We calculated band gap, density and volume per atom for 12 crystals that contain chlorine. The runs used PBE+D4 in CP2K. Results are in the table. The calculations do not give the mean atomic mass. The formula fixes it.

```
crystal          structure  mean atomic mass (u)  band gap (eV)  density (g/cm³)  volume per atom (Å³)
AuBiCl4               C2/m                    91            1.1              5.3                28.836
LiAg4Cl5              C2/m                    62            1.3              5.0                20.421
CuCl           zinc blende                    49            0.5              4.2                19.386
CaCdAsCl             P-6m2                    66            0.0              3.8                28.625
Ca2Cd2AsPCl2          Pmm2                    60            0.2              3.6                27.819
KAgCl2              P4/mmm                    54            1.5              3.5                25.788
Ca4Cd4AsP3Cl4        P-6m2                    57            0.3              3.5                27.434
CaCdPCl              P-6m2                    55            0.4              3.4                27.059
AlCuCl4               P2/m                    39            1.5              3.1                20.761
CaCl2             fluorite                    37            4.9              2.5                25.040
KCl              CsCl type                    37            5.0              2.3                27.253
KCl              rock salt                    37            5.1              2.0                31.397
```

In most cases, a higher mean atomic mass goes with a smaller band gap. An exception: AuBiCl4 has a higher mean atomic mass than Ca2Cd2AsPCl2 (91 u, 60 u), but a larger band gap (1.1 eV, 0.2 eV).

LiAg4Cl5 and CaCdPCl are another exception. LiAg4Cl5 has the higher mean atomic mass (62 u against 55 u), but its band gap is larger (1.3 eV against 0.4 eV). KCl (rock salt) has the largest band gap in the table, at 5.1 eV. CaCdAsCl has the smallest, at 0.0 eV. Mean band gap: 3.9 eV for the 3 crystals that contain potassium, 1.1 eV for the rest. Not every crystal here is known to be possible to make. Some exist only on paper. Calculations of this kind do not settle that.